Calculated surface energy and mean nearest-neighbour distance (method PET-OMat-S, code UPET 0.3.1) are tabulated for 11 films that contain lithium.

| crystal | crystal structure | film | surface energy (J/m²) | mean nearest-neighbour distance (Å) |
|---|---|---|---|---|
| LiCuS(101) | P4_2/mmc | 12.7 Å | 0.252 | 2.3247 |
| LiCoAs(001) | P4/nmm | 12.1 Å | 0.285 | 2.4603 |
| Li3Bi(0001) | P6_3/mmc | 8.5 Å | 0.303 | 2.7271 |
| Li4BrCl3(010) | C2/m | 5.5 Å | 0.326 | 2.4200 |
| LiMgSb(110) | half-Heusler | 15.6 Å | 0.342 | 2.7264 |
| Li2AuP(0001) | P6_3/mmc | 7.8 Å | 0.384 | 2.5300 |
| Na5LiC6(010) | Imm2 | 12.1 Å | 0.393 | 1.8867 |
| Li2AgGe(110) | Heusler | 8.7 Å | 0.565 | 2.7022 |
| Li6ZnAg(10-10) | R-3m | 6.5 Å | 0.633 | 2.6880 |
| LiNi2Sn(110) | Heusler | 10.6 Å | 1.042 | 2.5210 |
| LiLa2RuO6(010) | P2_1/c | 8.7 Å | 1.058 | 2.0198 |

Li3Bi(0001) has the largest mean nearest-neighbour distance in the table (2.7271 Å), and Na5LiC6(010) has the smallest mean nearest-neighbour distance (1.8867 Å). Sorting by surface energy leaves the mean nearest-neighbour distance without a recognizable pattern.